Data brief on crystals of space group P3m1: formation energy, minimum optical phonon frequency, maximum zone-centre phonon frequency without LO shift and bulk modulus

I ran PET-OMat-S calculations in UPET on 9 crystals of space group P3m1, and the table below collects their formation energy, minimum optical phonon frequency, maximum zone-centre phonon frequency without LO shift and bulk modulus.

| crystal | formation energy (eV/atom) | min. optical phonon at Γ (cm⁻¹) | max. phonon at Γ, no LO shift (cm⁻¹) | bulk modulus (GPa) |
|---|---|---|---|---|
| K3NaHg8 | -0.238 | 18 | 117.43 | 14 |
| Be2CdHgSe4 | -0.478 | 28 | 532.40 | 53 |
| Be3HgSeS3 | -0.668 | 33 | 599.48 | 72 |
| AlGa2As3 | -0.382 | 55 | 352.25 | 62 |
| CaAl2SiPb | -0.137 | 55 | 330.25 | 46 |
| Zr3HfAl2C2 | -0.712 | 59 | 576.83 | 122 |
| Al6Pt3Rh | -0.963 | 67 | 349.45 | 149 |
| Ti4WCN4 | -1.064 | 82 | 650.44 | 266 |
| Ta2CoCuSn2 | 0.055 | 97 | 223.11 | 131 |

- Of all entries, Ti4WCN4 shows the highest bulk modulus, 266 GPa. At the other end is K3NaHg8, with 14 GPa.
- As a rule, the minimum optical phonon frequency is higher where the bulk modulus is higher, with some exceptions.
- Compare Be3HgSeS3 with CaAl2SiPb: Be3HgSeS3 has the higher bulk modulus (72 GPa versus 46 GPa), but a minimum optical phonon frequency (33 cm⁻¹) that is lower than that of CaAl2SiPb (55 cm⁻¹).
- For the 3 entries that contain mercury, the mean bulk modulus comes to 46 GPa. For the others it is 129 GPa.